For each of 14 films that contain tellurium, the mean nearest-neighbour distance and surface energy were calculated with SevenNet-l3i5 using SevenNet and are given in the table below.

| crystal | crystal structure | film | mean nearest-neighbour distance (Å) | surface energy (J/m²) |
|---|---|---|---|---|
| AlGaTeO6(100) | P-42_1m | 4.6 Å | 1.819 | 0.901 |
| ZrTe(11-20) | NiAs type | 5.6 Å | 2.875 | 0.845 |
| PtTe(11-20) | R-3m | 7.9 Å | 2.605 | 0.663 |
| Sn2TeSe(11-20) | R-3m | 6.5 Å | 2.948 | 0.402 |
| NiPdTe4(010) | C2/m | 6.0 Å | 2.549 | 0.385 |
| Pd2TeSe(11-20) | P-6m2 | 6.1 Å | 2.597 | 0.335 |
| K2BiSbTe4(010) | C2/m | 11.2 Å | 3.137 | 0.259 |
| MgTe(10-10) | NiAs type | 7.2 Å | 2.952 | 0.258 |
| MnCdTe2(11-20) | R3m | 9.2 Å | 2.735 | 0.228 |
| PdTeSe(11-20) | P3m1 | 4.0 Å | 2.515 | 0.193 |
| Pb3TeSe2(100) | Immm | 12.8 Å | 2.951 | 0.110 |
| HgTe(10-10) | P3_121 | 14.9 Å | 2.748 | 0.090 |
| CdHg4Te5(100) | I-4m2 | 4.7 Å | 2.788 | 0.068 |
| CdHgTeS(11-20) | P3m1 | 8.7 Å | 2.569 | 0.058 |

In this table, the surface energy and the mean nearest-neighbour distance show no clear relation. The surface energy ranges from 0.058 J/m² for CdHgTeS(11-20) to 0.901 J/m² for AlGaTeO6(100).